Calculated elastic constant C13, formation energy and mean nearest-neighbour distance for crystals that contain strontium

r2SCAN+D3(BJ) calculations in the unnamed code supplied the elastic constant C13, formation energy and mean nearest-neighbour distance of the 7 crystals that contain strontium in the following table.

| crystal | C13 (GPa) | formation energy (eV/atom) | mean nearest-neighbour distance (Å) |
|---|---|---|---|
| Sr3LiNbO6 (R-3c) | 50 | −3.0627 | 2.15 |
| SrCa2F6 (I4/mmm) | 51 | −4.2694 | 2.38 |
| Sr3LiSbO6 (R-3c) | 48 | −2.6833 | 2.14 |
| SrCaSbI (P4/mmm) | 8 | −1.5352 | 3.18 |
| Sr6GaN5 (P6_3/mcm) | 32 | −0.8265 | 2.35 |
| SrZrTeO2 (P4/mmm) | 19 | −2.4460 | 2.46 |
| Sr3LiTaO6 (R-3c) | 50 | −3.1326 | 2.15 |

The highest elastic constant C13 belongs to SrCa2F6 (51 GPa) and the lowest to SrCaSbI (8 GPa). Sorting the table by elastic constant C13 shows the formation energy decreasing for the most part. An exception is Sr6GaN5: its elastic constant C13 is higher than that of SrCaSbI (32 GPa against 8 GPa), yet its formation energy is higher (−0.8265 eV/atom against −1.5352 eV/atom).